### Calculated maximum atomic spin moment, maximum gap near the Fermi level and change in volume per atom of arsenic-doped crystals

For 12 arsenic-doped crystals, the maximum atomic spin moment, maximum gap near the Fermi level and change in volume per atom were calculated with PBE, using the unnamed code. The results are given in the following table.

```json
[
  {"crystal": "SiO2", "crystal structure": "P1", "defect": "As-doped, cell of 24 atoms", "max. spin moment of an atom (μB)": 0.3, "max. gap near the Fermi level (eV)": 2.45, "change in volume (%)": 2.32},
  {"crystal": "MnS", "crystal structure": "Cmc2_1", "defect": "As-doped, cell of 32 atoms", "max. spin moment of an atom (μB)": 3.9, "max. gap near the Fermi level (eV)": 0.73, "change in volume (%)": 0.19},
  {"crystal": "MgS", "crystal structure": "rock salt", "defect": "As-doped, cell of 54 atoms", "max. spin moment of an atom (μB)": 0.3, "max. gap near the Fermi level (eV)": 1.96, "change in volume (%)": 0.80},
  {"crystal": "Sc2O3", "crystal structure": "R-3c", "defect": "As-doped, cell of 40 atoms", "max. spin moment of an atom (μB)": 0.3, "max. gap near the Fermi level (eV)": 1.45, "change in volume (%)": 4.04},
  {"crystal": "LaYGeO5", "crystal structure": "Pc", "defect": "As-doped, cell of 32 atoms", "max. spin moment of an atom (μB)": 0.3, "max. gap near the Fermi level (eV)": 1.70, "change in volume (%)": 5.38},
  {"crystal": "MgCdS2", "crystal structure": "P3m1", "defect": "As-doped, cell of 36 atoms", "max. spin moment of an atom (μB)": 0.3, "max. gap near the Fermi level (eV)": 1.30, "change in volume (%)": 0.80},
  {"crystal": "Al2S3", "crystal structure": "P6_1", "defect": "As-doped, cell of 30 atoms", "max. spin moment of an atom (μB)": 0.3, "max. gap near the Fermi level (eV)": 1.40, "change in volume (%)": 1.50},
  {"crystal": "Ga4GeS8", "crystal structure": "C2/m", "defect": "As-doped, cell of 39 atoms", "max. spin moment of an atom (μB)": 0.3, "max. gap near the Fermi level (eV)": 0.24, "change in volume (%)": -1.61},
  {"crystal": "NaBiS2", "crystal structure": "R-3m", "defect": "As-doped, cell of 28 atoms", "max. spin moment of an atom (μB)": 0.2, "max. gap near the Fermi level (eV)": 1.18, "change in volume (%)": 0.73},
  {"crystal": "KBiTe2", "crystal structure": "R-3m", "defect": "As-doped, −0.8% biaxial strain in the (0001) plane, cell of 28 atoms", "max. spin moment of an atom (μB)": 0.2, "max. gap near the Fermi level (eV)": 1.02, "change in volume (%)": -0.24},
  {"crystal": "La2O3", "crystal structure": "P-3m1", "defect": "As-doped, cell of 30 atoms", "max. spin moment of an atom (μB)": 0.4, "max. gap near the Fermi level (eV)": 2.34, "change in volume (%)": 6.00},
  {"crystal": "TiSiC2", "crystal structure": "Cm", "defect": "As-doped, cell of 40 atoms", "max. spin moment of an atom (μB)": 0.1, "max. gap near the Fermi level (eV)": 0.54, "change in volume (%)": 3.27}
]
```

On the whole, the change in volume per atom increased with the maximum gap near the Fermi level, so that crystals with a larger maximum gap near the Fermi level mostly had a larger change in volume per atom. This did not hold for As-doped MgS and As-doped TiSiC2. The maximum gap near the Fermi level of As-doped MgS, 1.96 eV, exceeded that of As-doped TiSiC2, 0.54 eV, but the change in volume per atom of As-doped MgS was smaller, at 0.80 % against 3.27 %. For the rest of the table the mean change in volume per atom was 0.68 %, whereas for the 4 crystals that contain oxygen it was 4.43 %. Of the crystals in the table, As-doped La2O3 had the largest change in volume per atom, at 6.00 %, and As-doped Ga4GeS8 the smallest, at −1.61 %.